# Crystals of space group P3m1: density and volume per atom

This table contains calculated values of density and volume per atom for 13 crystals of space group P3m1. All calculations were done in VASP 6.6.1 using AM05.

```
crystal      density (g/cm³)  volume per atom (Å³)
Hg3Se2S                7.794                  28.1
Cd3Se2S                5.338                  27.3
MgGeSe2                4.100                  25.8
Si2Ge5Sn               4.722                  23.6
AuPtSnBi              13.223                  22.6
Zn3Se2S                4.973                  21.5
Ga2PN                  4.934                  15.5
TaSi2Ge2C              7.122                  15.3
ZnCdO2                 6.204                  14.0
Al4Ni3Cu2Ru            6.327                  13.4
AlNiCu                 6.859                  12.0
AlCuO2                 4.636                  11.0
B2PN                   3.189                   8.7
```

- The largest volume per atom in the table is that of Hg3Se2S, 28.1 Å³, and the smallest is that of B2PN, 8.7 Å³.
- The values show no clear connection between volume per atom and density.
- The relation used here is that density is the mean atomic mass divided by the volume per atom, times 1.6605 when the mass is in u, the volume in Å³ and the density in g/cm³.
- The volume per atom increases steadily along Zn3Se2S 21.5 Å³, Cd3Se2S 27.3 Å³, Hg3Se2S 28.1 Å³, in which a single element is replaced by the heavier members of its group.
- The mean volume per atom is 25.7 Å³ for the 4 crystals that contain selenium and 15.1 Å³ for all other crystals in the table.